Calculated density and lattice parameter a of crystals of space group P3m1

Using Quantum ESPRESSO 7.5 with revPBE+D3(BJ), we calculated the density and lattice parameter a of 17 crystals of space group P3m1. Here are the numbers.

```
crystal,density (g/cm³),a (Å)
BAsPN,4.12,3.028
GaAlN2,4.77,3.138
Ga3AsN4,5.67,3.213
AlIn2SbN2,6.38,3.249
Ga3InN4,6.34,3.270
InBPN,5.24,3.319
GaInN2,6.56,3.357
Al2GaP2N,3.29,3.616
GaInP2,4.56,3.966
Mg2SeS,2.81,4.079
GaInAs2,5.47,4.134
AlIn2SbP2,4.69,4.168
Cd2SeS,5.24,4.220
Hg2SeS,7.76,4.255
AlIn2SbAs2,5.21,4.288
CdPbI4,6.08,4.343
GaInSb2,5.67,4.436
```

We see no clear link between the lattice parameter a and the density for these crystals.